Point defects in crystals that contain oxygen: defect formation energy and gap between filled and empty levels

Each row holds one of 8 point defects in crystals that contain oxygen, with its defect formation energy and gap between filled and empty levels as calculated by PBE in VASP.

```json
[
  {"crystal": "ZrTiPb2O6", "crystal structure": "I4mm", "defect": "O vacancy (next to 1 Zr), cell of 29 atoms", "defect formation energy (eV)": 5.10, "gap between filled and empty levels (eV)": 0.0},
  {"crystal": "SrTiO3", "crystal structure": "I4/mcm", "defect": "Sr vacancy, cell of 39 atoms", "defect formation energy (eV)": 8.26, "gap between filled and empty levels (eV)": 0.0},
  {"crystal": "MgZnO2", "crystal structure": "Pmc2_1", "defect": "Mg vacancy, cell of 31 atoms", "defect formation energy (eV)": 8.11, "gap between filled and empty levels (eV)": 0.0},
  {"crystal": "Li2TaNbO6", "crystal structure": "R3", "defect": "F interstitial, cell of 41 atoms", "defect formation energy (eV)": 0.98, "gap between filled and empty levels (eV)": 0.0},
  {"crystal": "LuScTa2O8", "crystal structure": "C2", "defect": "O vacancy (site 2 of 4), cell of 23 atoms", "defect formation energy (eV)": 5.73, "gap between filled and empty levels (eV)": 1.1},
  {"crystal": "ZrHfGe2O8", "crystal structure": "I-4", "defect": "Li interstitial, cell of 25 atoms", "defect formation energy (eV)": 1.32, "gap between filled and empty levels (eV)": 0.0},
  {"crystal": "YTaO4", "crystal structure": "P2_1", "defect": "Y interstitial, cell of 25 atoms", "defect formation energy (eV)": 3.89, "gap between filled and empty levels (eV)": 0.3},
  {"crystal": "TaNbV2O10", "crystal structure": "Pm", "defect": "O vacancy (site 8 of 8), cell of 27 atoms", "defect formation energy (eV)": 2.39, "gap between filled and empty levels (eV)": 0.1}
]
```

The F interstitial in Li2TaNbO6 shows the lowest defect formation energy (0.98 eV), while the Sr vacancy in SrTiO3 shows the highest (8.26 eV). In these data, the defect formation energy does not follow the gap between filled and empty levels in any clear way. The mean defect formation energy is 3.25 eV among the 4 crystals that contain tantalum and 5.70 eV among the others.

All defects are neutral. Their energies assume that atoms are exchanged with the pure elements.